The table lists the calculated density of states near the Fermi level and work function of 9 films with (100) faces. All values were obtained with LDA in SIESTA 5.4.2. Structural relaxation was carried out with PBE before the calculations reported here.

| crystal | crystal structure | film | DOS within 0.2 eV of the Fermi level (states/eV per atom) | work function (eV) |
|---|---|---|---|---|
| Fe2Co5(100) | C2/m | 7.9 Å | 1.3 | 4.143 |
| HfTi2(100) | C2/m | 21.2 Å | 1.3 | 3.140 |
| AlNiCu(100) | Imm2 | 4.1 Å | 0.9 | 4.250 |
| WSiGe(100) | I4mm | 6.6 Å | 0.8 | 4.847 |
| MnCoSi(100) | Pnma | 5.7 Å | 0.7 | 3.941 |
| MoSiGe(100) | Pmn2_1 | 3.4 Å | 0.6 | 4.556 |
| CaMn5S6(100) | C2/m | 16.6 Å | 0.5 | 4.738 |
| Ba2Sb(100) | I4/mmm | 10.6 Å | 0.4 | 0.907 |
| NiSb2(100) | Pnnm | 13.1 Å | 0.4 | 4.557 |

For the crystals in the table, the density of states near the Fermi level gives no clear indication of the work function. The work function is largest for WSiGe(100) (4.847 eV) and smallest for Ba2Sb(100) (0.907 eV).